**Table of Drude plasma energy and volume per atom for crystals that contain tellurium**

What follows are calculated Drude plasma energy and volume per atom for 9 crystals that contain tellurium. I did the calculations in the unnamed plane-wave code at the r2SCAN level.

| crystal | Drude plasma energy (eV) | volume per atom (Å³) |
|---|---|---|
| InTe (rock salt) | 6.617 | 30.20 |
| SiTe2 (CdI2 type) | 3.479 | 29.51 |
| AsTe2 (CdI2 type) | 9.251 | 28.00 |
| GaTe (rock salt) | 7.634 | 25.16 |
| ZrTe (NiAs type) | 2.733 | 24.12 |
| PtTeSe (P3m1) | 2.473 | 23.77 |
| CoTe2 (CdI2 type) | 4.461 | 23.14 |
| PtTe (NiAs type) | 7.109 | 21.91 |
| PdTe (NiAs type) | 5.645 | 21.75 |

Of all the crystals here, AsTe2 has the highest Drude plasma energy, 9.251 eV, and PtTeSe the lowest Drude plasma energy, 2.473 eV. I can't find any clear relation between volume per atom and Drude plasma energy in this table.